Mean nearest-neighbour distance and density of states near the Fermi level of crystals that contain gallium

Table of mean nearest-neighbour distance and density of states near the Fermi level, calculated with PBE in VASP, covering 8 crystals that contain gallium. The column of mean atomic mass was worked out from the formulae, not calculated.

```
crystal      structure  mean nearest-neighbour distance (Å)  mean atomic mass (u)  DOS within 0.2 eV of the Fermi level (states/eV per atom)
AlGa3SbN3         P3m1                                2.047                    50                                                        0.2
GaCu            P4/mmm                                2.698                    67                                                        0.3
Al2GaInSe6       P-3m1                                2.546                    71                                                        0.4
TaGa6W            C2/m                                2.699                    98                                                        0.4
GaIn4As4P         I4mm                                2.744                    86                                                        0.6
Sr2Ti2GaIr4       C2/m                                2.634                   123                                                        0.6
Cr3Ga            Pm-3n                                2.363                    56                                                        0.7
V2GaN         P6_3/mmc                                2.178                    46                                                        0.8
```

Of all entries, V2GaN shows the highest density of states near the Fermi level (0.8 states/eV per atom) and AlGa3SbN3 the lowest (0.2 states/eV per atom). Between the mean atomic mass and the density of states near the Fermi level there is no clear connection in this set.